# Sheets that contain oxygen: calculated ionisation energy, electron affinity and band gap

The table lists the ionisation energy, electron affinity and band gap of 8 sheets that contain oxygen, calculated with PBEsol+D3(BJ) in GPAW. The crystal structures were relaxed beforehand with PBE+D3(BJ).

| crystal | form | ionisation energy (eV) | electron affinity (eV) | band gap (eV) |
|---|---|---|---|---|
| Sb2Te2O | 2 layers | 4.4 | 4.0 | 0.406 |
| LiIO4 | 2 layers | 8.3 | 6.2 | 2.166 |
| Bi2BrClO2 | 2 layers | 7.1 | 4.9 | 2.213 |
| TeO2 | single layer | 5.6 | 3.1 | 2.482 |
| BiClO | single layer | 7.4 | 4.8 | 2.658 |
| SnO | single layer | 5.3 | 2.3 | 2.993 |
| SbPO4 | single layer | 6.4 | 2.1 | 4.284 |
| Li4I2O | 2 layers | 6.0 | 1.5 | 4.475 |

The electron affinity and the band gap tend to run in opposite directions: a larger electron affinity usually comes with a smaller band gap. Bi2BrClO2 and Sb2Te2O run against this tendency. The electron affinity is 4.9 eV for Bi2BrClO2 and 4.0 eV for Sb2Te2O, but the band gap of Bi2BrClO2, 2.213 eV, is larger than that of Sb2Te2O, 0.406 eV.